### Calculated effective hole mass, minimum direct gap and effective electron mass of crystals that contain strontium

For 7 crystals that contain strontium, the table gives the effective hole mass, minimum direct gap and effective electron mass as calculated with PBE in FLEUR MaX-R8.1. Relaxation of the crystal structures had been done with PBEsol before the present calculations. The mean atomic mass requires no calculation of the crystal. It follows from the formula alone.

| crystal | structure | hole mass (mₑ) | minimum direct gap (eV) | electron mass (mₑ) | mean atomic mass (u) |
|---|---|---|---|---|---|
| SrIn2P2 | P6_3/mmc | 0.1 | 0.39 | 0.07 | 75.8 |
| Ba3SrTe4 | Pm-3m | 0.4 | 1.57 | 0.36 | 126.3 |
| SrGa2As2 | P2_1/c | 0.6 | 1.25 | 0.32 | 75.4 |
| SrCaO2 | P-6m2 | 0.8 | 3.43 | 0.75 | 39.9 |
| SrTiO3 | cubic perovskite | 1.2 | 2.23 | 0.54 | 36.7 |
| Sr3ZrTi2O9 | P-3m1 | 1.2 | 2.47 | 0.60 | 39.6 |
| SrF2 | fluorite | 2.2 | 7.13 | 0.51 | 41.9 |

The minimum direct gap and the effective hole mass mostly rise together: crystals with a larger minimum direct gap usually show a larger effective hole mass. Compare SrCaO2 and SrTiO3: the first has the larger minimum direct gap, 3.43 eV against 2.23 eV, but its effective hole mass is smaller, 0.8 mₑ against 1.2 mₑ. No crystal here exceeds SrF2 in minimum direct gap, and none falls below SrIn2P2.